Crystals that contain antimony: density of states near the Fermi level and mean nearest-neighbour distance

The table lists the calculated density of states near the Fermi level and mean nearest-neighbour distance of 15 crystals that contain antimony, obtained with PBE+D3(BJ) in VASP 6.6.1.

```
crystal            DOS within 0.2 eV of the Fermi level (states/eV per atom)  mean nearest-neighbour distance (Å)
GaInSbAs (R3m)                                                          0.11                                2.618
GaB3SbN3 (Pmm2)                                                         0.13                                1.592
Hg2SbBr (R3m)                                                           0.17                                2.805
GaSbAs2 (P3m1)                                                          0.17                                2.538
LiMgSb (P4/nmm)                                                         0.18                                2.780
NbSbH8 (Cmmm)                                                           0.29                                1.468
NbSbAs2F2 (P-6m2)                                                       0.30                                2.581
In3Sb2N (Immm)                                                          0.34                                2.579
ScIn2SbP2 (P-6m2)                                                       0.36                                2.671
AuSbPCl (P3m1)                                                          0.37                                2.461
Ga3SbTe6 (R3m)                                                          0.41                                2.845
Sb2Se (P4/nmm)                                                          0.44                                2.936
Sb2S (P4/nmm)                                                           0.52                                2.885
Sb2Te3 (Immm)                                                           0.63                                3.080
TaSbAs2I2 (P-6m2)                                                       0.75                                2.889
```

The mean nearest-neighbour distance ranges from 1.468 Å for NbSbH8 to 3.080 Å for Sb2Te3. In most cases the density of states near the Fermi level is higher where the mean nearest-neighbour distance is larger. The tendency does not hold for Hg2SbBr and AuSbPCl: the mean nearest-neighbour distance of Hg2SbBr is larger (2.805 Å against 2.461 Å), while its density of states near the Fermi level is lower (0.17 states/eV per atom against 0.37 states/eV per atom).